VASP 6.6.1 calculations with PBEsol+D4 gave the density and volume per atom of the 11 crystals with the bcc structure tabulated below.

| crystal | density (g/cm³) | volume per atom (Å³) |
|---|---|---|
| Au | 19.6 | 16.73 |
| Hf | 14.1 | 21.07 |
| Bi | 11.9 | 29.18 |
| Mo | 10.5 | 15.17 |
| Cd | 9.0 | 20.68 |
| Nb | 8.9 | 17.40 |
| Sb | 7.9 | 25.45 |
| Sn | 7.8 | 25.23 |
| I | 6.6 | 31.83 |
| Na | 1.1 | 36.06 |
| K | 0.9 | 69.95 |

Where the volume per atom is larger, the density is mostly lower. Bi is an exception: its volume per atom is larger than that of Nb (29.18 Å³ against 17.40 Å³), yet its density is higher (11.9 g/cm³ against 8.9 g/cm³). Heavier atoms make Bi the denser crystal: its mean atomic mass is 208.98 u, compared with 92.91 u for Nb. This more than offsets its larger volume per atom. K has the largest volume per atom in the table (69.95 Å³), Mo the smallest volume per atom (15.17 Å³).